### Band gap and formation energy of crystals of space group Pm that contain tin

The band gap and formation energy below are computed values. We got them with PBE in Quantum ESPRESSO, for 8 crystals of space group Pm that contain tin. Everything is calculated except the mean atomic mass. That one you read off the formula.

| crystal | band gap (eV) | formation energy (eV/atom) | mean atomic mass (u) |
|---|---|---|---|
| NiAg5Sn2 | 0.00 | 0.028 | 104 |
| SiGeSn2 | 0.00 | 0.096 | 85 |
| SiGeSn | 0.00 | 0.095 | 73 |
| CuAg11Sn4 | 0.00 | −0.006 | 108 |
| Ag3Au2PdSn2 | 0.00 | −0.125 | 133 |
| InCuAg5Sn | 0.00 | 0.000 | 105 |
| CoGeSnO4 | 0.23 | −1.007 | 45 |
| Si2Ge3SnN8 | 2.05 | −0.263 | 36 |

Put the band gap next to the formation energy. Mostly, when one goes up, the other goes down. The trend isn't perfect. Compare Si2Ge3SnN8 with CoGeSnO4. Band gap: 2.05 eV and 0.23 eV. Formation energy: −0.263 eV/atom and −1.007 eV/atom. So Si2Ge3SnN8 has the larger band gap, but its formation energy is higher. Which crystal has the highest formation energy? That's SiGeSn2, at 0.096 eV/atom. The lowest belongs to CoGeSnO4, at −1.007 eV/atom.

Measured band gaps are usually larger than those from PBE.